The table below lists the maximum gap near the Fermi level and substitution energy of 8 point defects in crystals that contain hydrogen. All values were calculated with PBEsol in GPAW.

```json
[
  {"crystal": "KHF2", "crystal structure": "I4/mcm", "defect": "Rb-doped, cell of 32 atoms", "max. gap near the Fermi level (eV)": 7.048, "substitution energy (eV)": 0.088},
  {"crystal": "Li2PtH4", "crystal structure": "I4/mmm", "defect": "Ag-doped, cell of 28 atoms", "max. gap near the Fermi level (eV)": 0.812, "substitution energy (eV)": 2.758},
  {"crystal": "CaH2", "crystal structure": "Pnma", "defect": "La-doped, cell of 24 atoms", "max. gap near the Fermi level (eV)": 2.282, "substitution energy (eV)": 0.741},
  {"crystal": "CuH", "crystal structure": "wurtzite", "defect": "Pt-doped, cell of 36 atoms", "max. gap near the Fermi level (eV)": 0.649, "substitution energy (eV)": 0.002},
  {"crystal": "Rb4HCl3", "crystal structure": "P4/mmm", "defect": "Se-doped, cell of 32 atoms", "max. gap near the Fermi level (eV)": 3.177, "substitution energy (eV)": 3.376},
  {"crystal": "Si3H", "crystal structure": "–", "defect": "Sb-doped, sheet, cell of 32 atoms", "max. gap near the Fermi level (eV)": 0.418, "substitution energy (eV)": 1.080},
  {"crystal": "LiHS", "crystal structure": "Ama2", "defect": "Pb-doped, cell of 48 atoms", "max. gap near the Fermi level (eV)": 2.029, "substitution energy (eV)": 3.419},
  {"crystal": "NaHF2", "crystal structure": "I4/mcm", "defect": "Ca-doped, cell of 32 atoms", "max. gap near the Fermi level (eV)": 6.478, "substitution energy (eV)": 0.666}
]
```

Knowing the maximum gap near the Fermi level of a crystal in this table does not allow a reliable guess at its substitution energy.

We treat only neutral defects, and we compute their energies for atoms exchanged with the pure elements.